This entry collects calculated values of the change in volume per atom and distance to the site's neighbours for 14 indium-doped crystals that contain germanium. All calculations were carried out in UPET 0.3.1 at the PET-OMat-S level.

```
crystal     crystal structure                      defect  change in volume (%)  mean distance to neighbours (Å)
Si5GeN8                    Pm  In-doped, cell of 28 atoms                  5.19                            2.025
Si2GeN4                    Cc  In-doped, cell of 28 atoms                  3.54                            2.074
Si3GeO8                  P2/m  In-doped, cell of 48 atoms                  4.15                            2.074
SiGeN2O                  P2_1  In-doped, cell of 30 atoms                  2.97                            2.076
SiGe5N8                   I-4  In-doped, cell of 28 atoms                  3.38                            2.096
ZnGeO3                    R3c  In-doped, cell of 40 atoms                  3.42                            2.144
CdGeN2                    R3m  In-doped, cell of 28 atoms                  0.53                            2.152
SiGeSnN4                   Cm  In-doped, cell of 28 atoms                  0.57                            2.183
Si3Ge2SnC2               P3m1  In-doped, cell of 32 atoms                 −0.30                            2.263
Si5Ge7                     Cm  In-doped, cell of 36 atoms                  1.54                            2.563
SiGe3                    P3m1  In-doped, cell of 36 atoms                  1.77                            2.605
Si3Ge4                   Imm2  In-doped, cell of 28 atoms                  2.22                            2.608
CdGeP2                    R3m  In-doped, cell of 28 atoms                  0.86                            2.635
W3Si5Ge                  Fmm2  In-doped, cell of 27 atoms                  2.60                            2.735
```

At the upper end of the distance to the site's neighbours values stands In-doped W3Si5Ge, with 2.735 Å. At the lower end stands In-doped Si5GeN8, with 2.025 Å. The distance to the site's neighbours and the change in volume per atom tend to move in opposite directions: where the distance to the site's neighbours is larger, the change in volume per atom is mostly smaller. One departure from this pattern concerns In-doped W3Si5Ge and In-doped CdGeN2. The distance to the site's neighbours of In-doped W3Si5Ge is larger (2.735 Å against 2.152 Å), while its change in volume per atom is larger (2.60 % against 0.53 %). Separating the 6 crystals that contain nitrogen from the others gives mean distance to the site's neighbours values of 2.101 Å and 2.453 Å respectively.